We list below the density, mean nearest-neighbour distance and density of states near the Fermi level of 9 crystals that contain niobium. None of these numbers is measured: all come from PBEsol calculations run in VASP 6.6.1.

\begin{tabular}{lrrrr}
\hline
crystal & structure & density (g/cm³) & mean nearest-neighbour distance (Å) & DOS within 0.2 eV of the Fermi level (states/eV per atom) \\
\hline
HfNb & C2/m & 11.685 & 2.81 & 1.305 \\
TaNbW4 & F-43m & 16.326 & 2.78 & 1.035 \\
Nb3Mo4 & C2/m & 9.740 & 2.73 & 0.555 \\
NbW2Si5Sn & Cm & 9.043 & 2.63 & 0.286 \\
Ta2NbWP4 & P3m1 & 10.431 & 2.49 & 0.295 \\
Nb4As2O & P-6m2 & 7.782 & 2.30 & 0.355 \\
ZrNbCN & P4/mmm & 7.630 & 2.24 & 0.358 \\
TaNb2N3 & Immm & 10.766 & 2.17 & 0.441 \\
Nb2VN3 & R32 & 7.754 & 2.15 & 0.148 \\
\hline
\end{tabular}

The density of states near the Fermi level ranges from 0.148 states/eV per atom for Nb2VN3 up to 1.305 states/eV per atom for HfNb. As a rule of thumb, a higher density goes with a higher density of states near the Fermi level in this table, with some exceptions. NbW2Si5Sn and ZrNbCN go against the tendency. Although the density of NbW2Si5Sn is higher (9.043 g/cm³ versus 7.630 g/cm³), its density of states near the Fermi level is lower than that of ZrNbCN (0.286 states/eV per atom versus 0.358 states/eV per atom).